## Crystals that contain phosphorus, calculated band gaps

For 8 crystals that contain phosphorus, band gaps were calculated with HSEsol using the unnamed code and are tabulated below. The crystal structures had been relaxed with PBEsol before these calculations. The mean atomic mass column comes from the formula alone.

| crystal | band gap (eV) | mean atomic mass (u) |
|---|---|---|
| In2TlP3 (P3m1) | 0.589 | 87.82 |
| In5As3P2 (R3m) | 0.611 | 86.08 |
| Zn3P2 (P4_2/nmc) | 1.065 | 51.62 |
| BeSnP2 (I-42d) | 1.476 | 47.42 |
| Al3In2As3P2 (Imm2) | 1.506 | 59.73 |
| Al3In2P5 (Imm2) | 1.839 | 46.55 |
| AlGa3P4 (R3m) | 2.140 | 45.01 |
| GaP (zinc blende) | 2.174 | 50.35 |

GaP has the largest band gap (2.174 eV), In2TlP3 the smallest band gap (0.589 eV). In most cases a crystal with a higher mean atomic mass has a smaller band gap. The trend does not hold for GaP and Al3In2P5. GaP has the higher mean atomic mass, 50.35 u against 46.55 u, but its band gap is larger, 2.174 eV against 1.839 eV.